### Ionisation energy and electron affinity of films that contain sulfur

The table lists ionisation energy and electron affinity for 6 films that contain sulfur, calculated with PBE in SIESTA. The crystal structures were relaxed beforehand with PBEsol.

| crystal | crystal structure | film | ionisation energy (eV) | electron affinity (eV) |
|---|---|---|---|---|
| TiCdCu2S4(100) | I-42m | 13.6 Å | 6.220 | 5.647 |
| ZrS2(001) | P2_1/c | 6.2 Å | 6.351 | 5.121 |
| KNbS2(11-20) | P6_3/mmc | 8.5 Å | 2.274 | 2.208 |
| Pb6SeS5(010) | C2/m | 18.9 Å | 3.991 | 3.901 |
| Zn2SeS(010) | Cm | 7.8 Å | 5.795 | 3.153 |
| Zn5Te2S3(100) | C2 | 17.8 Å | 5.215 | 3.953 |

ZrS2(001) has the highest ionisation energy in the table (6.351 eV), KNbS2(11-20) the lowest (2.274 eV). Ionisation energy and electron affinity tend to rise together: where ionisation energy is higher, electron affinity is mostly larger. One exception: ZrS2(001), with ionisation energy 6.351 eV, has an electron affinity of 5.121 eV, while TiCdCu2S4(100), with ionisation energy 6.220 eV, has 5.647 eV. So ZrS2(001) has the higher ionisation energy but its electron affinity is smaller.